Calculated band gap and mean nearest-neighbour distance for crystals that contain rubidium

This entry gives band gap and mean nearest-neighbour distance for 12 crystals that contain rubidium. The values come from r2SCAN calculations in VASP 6.6.1. The mean atomic mass is given for reference. It follows directly from the formula.

| crystal | band gap (eV) | mean nearest-neighbour distance (Å) | mean atomic mass (u) |
|---|---|---|---|
| CsRb3Pt2Cl12 (P-4m2) | 2.144 | 2.6044 | 66.94 |
| Rb2Pb3Bi (R-3m) | 0.000 | 3.5685 | 166.92 |
| Rb2PdCl4 (P4/mmm) | 1.868 | 2.6189 | 59.88 |
| Rb2KAsCl6 (Fm-3m) | 3.731 | 2.7997 | 49.77 |
| Cs3RbO2 (R-3m) | 1.077 | 2.8162 | 86.03 |
| RbScHf2O6 (Amm2) | 3.916 | 2.0926 | 58.34 |
| Rb2NaScF6 (Fm-3m) | 7.765 | 2.2483 | 35.29 |
| Rb2K2Br2O (I4/mmm) | 1.313 | 2.8887 | 60.71 |
| Rb2LiLuCl6 (R-3m) | 5.858 | 2.7285 | 56.55 |
| RbKTe3 (Cmc2_1) | 0.809 | 3.1460 | 101.47 |
| Rb2ZnNiCl6 (P-3m1) | 2.463 | 2.6343 | 50.77 |
| Rb2B2SeS5 (P2_1) | 2.439 | 2.2306 | 43.18 |

- Mean nearest-neighbour distance ranges from 2.0926 Å for RbScHf2O6 to 3.5685 Å for Rb2Pb3Bi.
- The band gap mostly runs against the mean nearest-neighbour distance. A larger mean nearest-neighbour distance tends to mean a smaller band gap.
- Rb2LiLuCl6 goes against this: its mean nearest-neighbour distance is larger than that of Rb2B2SeS5 (2.7285 Å against 2.2306 Å), yet its band gap is larger (5.858 eV against 2.439 eV).
- A further case runs against the trend. Rb2KAsCl6 has a larger mean nearest-neighbour distance than CsRb3Pt2Cl12 (2.7997 Å and 2.6044 Å). Even so, the band gap of Rb2KAsCl6 is larger than that of CsRb3Pt2Cl12 (3.731 eV and 2.144 eV).
- The mean nearest-neighbour distance is almost equal for Rb2NaScF6 (2.2483 Å) and Rb2B2SeS5 (2.2306 Å). The band gap is not: 7.765 eV against 2.439 eV.